For 7 crystals of space group I-42d, the table gives the elastic constant C12, volume per atom and band gap as calculated with BEEF-vdW. The calculations were run in VASP 6.6.1.

| crystal | C12 (GPa) | volume per atom (Å³) | band gap (eV) |
|---|---|---|---|
| InAgS2 | 41.0 | 25.91 | 0.5 |
| TlAgS2 | 37.1 | 27.30 | 0.0 |
| AlCuTe2 | 36.1 | 28.69 | 1.1 |
| AlAgTe2 | 31.3 | 32.17 | 1.1 |
| LiGaS2 | 28.5 | 20.41 | 3.0 |
| SnO2 | 3.6 | 22.67 | 2.2 |
| SiO2 | −34.5 | 15.10 | 5.7 |

As a general tendency, the elastic constant C12 and the band gap move in opposite directions: crystals whose elastic constant C12 is higher usually have a smaller band gap. TlAgS2 and InAgS2 are one counterexample. The elastic constant C12 of InAgS2 (41.0 GPa) is higher than that of TlAgS2 (37.1 GPa), but the band gap of InAgS2 (0.5 eV) is larger than that of TlAgS2 (0.0 eV). The 3 crystals that contain silver have a mean elastic constant C12 of 36.5 GPa, against 8.4 GPa for the rest. Looking at the elastic constant C12 column, InAgS2 comes out on top with 41.0 GPa and SiO2 at the bottom with −34.5 GPa.